### Crystals of space group Cm that contain sulfur: band gaps

The following 10 crystals of space group Cm that contain sulfur are listed with their band gaps, as calculated in VASP with r2SCAN. The calculations use structures relaxed earlier with PBEsol. Unlike the other values, the mean atomic mass is not computed. It is derived from the formula.

```
crystal,mean atomic mass (u),band gap (eV)
MgZn2CdS4,49.5,2.6
LiLu4CuAg2S8,77.7,2.2
Mg5HgTe2Se3S,70.5,1.9
Cd2SeS,84.0,1.3
Hg4Te2SeS,146.1,1.1
Cd6TeSe2S3,88.0,1.0
CdHgS2,94.3,0.7
Hf3TeSe4S,112.3,0.4
As2Te2S,87.4,0.2
Hg2SeS,128.1,0.0
```

Band gap: maximum 2.6 eV (MgZn2CdS4), minimum 0.0 eV (Hg2SeS). In most cases, the higher the mean atomic mass, the smaller the band gap. One exception: Hg4Te2SeS, with mean atomic mass 146.1 u, has a band gap of 1.1 eV, while As2Te2S, with mean atomic mass 87.4 u, has 0.2 eV. So Hg4Te2SeS has the higher mean atomic mass but its band gap is larger.